## Net spin moment per atom, density of states near the Fermi level and surface energy of films that contain manganese

All of the numbers in the following table come from calculations with PBE, run in GPAW. They give the net spin moment per atom, density of states near the Fermi level and surface energy of 8 films that contain manganese.

```
crystal,crystal structure,film,net moment per atom (μB),DOS within 0.2 eV of the Fermi level (states/eV per atom),surface energy (J/m²)
MnCrTe2(11-20),R3m,6.6 Å,2.083,0.47,0.321
CaMnBi2(100),P4/nmm,4.6 Å,1.002,0.47,0.433
BaMn2P2(101),I4/mmm,7.3 Å,0.870,0.80,1.115
MnGaGe(100),P4/nmm,5.9 Å,0.957,0.75,1.144
Mn2SiGe(100),P2_1,9.2 Å,0.837,0.62,1.487
MnZn(110),CsCl type,8.5 Å,1.607,0.89,1.544
Mn3Sn(0001),P6_3/mmc,8.6 Å,1.715,1.04,1.564
TiMnCo2(110),Heusler,4.1 Å,1.033,0.95,2.198
```

There is a clear trend between the density of states near the Fermi level and the surface energy. On the whole, the crystals with a higher density of states near the Fermi level also show a higher surface energy. We should not expect the rule to hold for every pair. For BaMn2P2(101) and Mn2SiGe(100), the density of states near the Fermi level values are 0.80 states/eV per atom and 0.62 states/eV per atom, so BaMn2P2(101) has the higher one, but the surface energy values are 1.115 J/m² and 1.487 J/m², and the surface energy of BaMn2P2(101) is lower.